This table covers 19 crystals that contain oxygen. Their Young's modulus and minimum direct gap were obtained from calculations with PBEsol in the unnamed plane-wave code.

```
crystal    structure  Young's modulus (GPa)  minimum direct gap (eV)
ScTaO4          P2_1                 256.66                     3.21
Zn2GaNO2      Cmc2_1                 153.12                     1.09
SrTi2GeO6     P4/mmm                 246.51                     2.15
GeSb2O6           R3                  87.58                     1.91
Ga2O3           Pbcn                 262.47                     2.59
Cs2NaCuO2       C2/m                  12.33                     1.06
HfSiO4            P2                  50.68                     4.67
Lu2O3          P-4m2                 128.70                     1.09
Li2NiO2         Immm                 138.76                     1.02
Ba2Sn3O8        C2/m                  96.37                     2.77
InHO2           Pa-3                 197.43                     1.72
NaGaO2        Pna2_1                  86.44                     2.91
Li2PtO2         Immm                 119.87                     1.91
W2MoO9          Cmmm                 282.24                     1.01
SrBiBrO2        Cmcm                  55.79                     3.42
BaZr2PbO6      Fm-3m                 228.59                     3.05
TiO2            Pbca                 225.80                     2.34
Y2Ge2O7         C2/m                 125.73                     4.03
ScTa3O9         Pnma                 215.95                     2.72
```

W2MoO9 shows the highest Young's modulus in the table (282.24 GPa), while Cs2NaCuO2 shows the lowest Young's modulus (12.33 GPa). No consistent trend connects the minimum direct gap with the Young's modulus in this table.